**Net spin moments per atom calculated for crystals of space group R-3m**

The table gives the net spin moments per atom calculated for 9 crystals of space group R-3m. The calculations were performed with VASP 6.6.1 at the r2SCAN level. The crystal structures had been relaxed beforehand with PBE+U. The mean atomic mass is included for reference and is derived from the chemical formula rather than from the calculations.

| crystal | net moment per atom (μB) | mean atomic mass (u) |
|---|---|---|
| Na2CaCo2F8 | 0.46 | 27.38 |
| VTl5F8 | 0.14 | 87.49 |
| CaV3NiO8 | 0.38 | 29.20 |
| Rb2FeSe2O6 | 0.00 | 43.70 |
| Cr3Cu2SbO8 | 0.00 | 38.06 |
| Na3MnNi3O8 | 0.40 | 28.53 |
| Cr3FeAg4O8 | 0.25 | 48.21 |
| Cs4SrMn3F12 | 0.25 | 50.60 |
| Li4CrNi3O8 | 0.38 | 23.99 |

A tendency for the mean atomic mass to be lower in crystals whose net spin moment per atom is larger can be seen in the table. Contrary to this tendency, Cs4SrMn3F12 has a larger net spin moment per atom than Cr3Cu2SbO8 (0.25 μB against 0.00 μB), while its mean atomic mass is higher (50.60 u against 38.06 u). The mean net spin moment per atom amounts to 0.39 μB for the 3 crystals that contain nickel and to 0.18 μB for the others.